Calculated maximum gap near the Fermi level, defect formation energy and maximum shift of a host atom of point defects in crystals that contain selenium

The 7 point defects in crystals that contain selenium in the table below are compared by their maximum gap near the Fermi level, defect formation energy and maximum shift of a host atom, which were computed with VASP at the r2SCAN+D3(BJ) level.

\begin{tabular}{lrrrrr}
\hline
crystal & crystal structure & defect & max. gap near the Fermi level (eV) & defect formation energy (eV) & max. shift of a host atom (Å) \\
\hline
Sn2SeS3 & P3m1 & Kr interstitial, cell of 25 atoms & 1.006 & 2.84 & 0.5 \\
AlPSe4 & I222 & Se-on-P antisite, cell of 36 atoms & 1.058 & 2.39 & 0.3 \\
TiSn2Se2S4 & P3m1 & Se vacancy (next to 3 Ti), cell of 35 atoms & 0.282 & 2.29 & 0.3 \\
Bi3SbTe4Se2 & R3m & Se vacancy (site 1 of 2), cell of 29 atoms & 0.297 & 1.81 & 0.2 \\
PtSnSe2S2 & P3m1 & Se-on-Pt antisite, cell of 24 atoms & 0.273 & 2.14 & 0.2 \\
W2SeS3 & P3m1 & Se-on-W antisite (next to 6 S), cell of 24 atoms & 0.502 & 6.29 & 0.1 \\
Mo2TeSe3 & P3m1 & Te vacancy, cell of 23 atoms & 0.344 & 2.29 & 0.1 \\
\hline
\end{tabular}

The maximum gap near the Fermi level and the defect formation energy appear to be linked, since a larger maximum gap near the Fermi level generally comes with a higher defect formation energy in this set. One exception can be seen when comparing the Se-on-P antisite in AlPSe4 with the Se-on-W antisite in W2SeS3. Although the Se-on-P antisite in AlPSe4 has the larger maximum gap near the Fermi level (1.058 eV against 0.502 eV), its defect formation energy of 2.39 eV is lower than that of the Se-on-W antisite in W2SeS3, which is 6.29 eV. The two ends of the range of defect formation energy are the Se-on-W antisite in W2SeS3, with the highest defect formation energy of 6.29 eV, and the Se vacancy in Bi3SbTe4Se2, with the lowest defect formation energy of 1.81 eV. The defects are taken to be neutral, and their energies are given for atoms exchanged with the pure elements.